For this report I calculated the linear thermal expansion coefficient at 300 K and longitudinal speed of sound of 11 crystals of space group P-3m1 with PBEsol, using Quantum ESPRESSO, and the results are collected in the table.

\begin{tabular}{lrr}
\hline
crystal & linear thermal expansion at 300 K (×10⁻⁶/K) & longitudinal speed of sound (km/s) \\
\hline
Al3Rh2Ru & 7.85 & 6.870 \\
Be2AlRh3 & 8.53 & 6.617 \\
Y3Zn2Tl & 11.64 & 4.020 \\
SrZn2N2 & 11.83 & 6.153 \\
SrZn2As2 & 13.72 & 4.370 \\
GaIn2N3 & 14.11 & 6.249 \\
ZnBe2Cu3 & 14.83 & 5.670 \\
CaCd2Sb2 & 15.50 & 3.467 \\
BaSr2Hg3 & 23.06 & 2.579 \\
Cs3BrCl2 & 51.41 & 2.657 \\
Cs2RbCl3 & 51.99 & 2.897 \\
\hline
\end{tabular}

The linear thermal expansion coefficient at 300 K ranges from 7.85 ×10⁻⁶/K for Al3Rh2Ru to 51.99 ×10⁻⁶/K for Cs2RbCl3. When I compared the linear thermal expansion coefficient at 300 K with the longitudinal speed of sound, a larger linear thermal expansion coefficient at 300 K was most of the time linked to a lower longitudinal speed of sound. An example that breaks the pattern is GaIn2N3 compared with Y3Zn2Tl. Its linear thermal expansion coefficient at 300 K (14.11 ×10⁻⁶/K) is larger than that of Y3Zn2Tl (11.64 ×10⁻⁶/K), and still its longitudinal speed of sound (6.249 km/s) is higher than the 4.020 km/s of Y3Zn2Tl. A similar linear thermal expansion coefficient at 300 K does not mean a similar longitudinal speed of sound here. Y3Zn2Tl and SrZn2N2 have linear thermal expansion coefficients at 300 K of 11.64 ×10⁻⁶/K and 11.83 ×10⁻⁶/K, but longitudinal speeds of sound of 4.020 km/s and 6.153 km/s.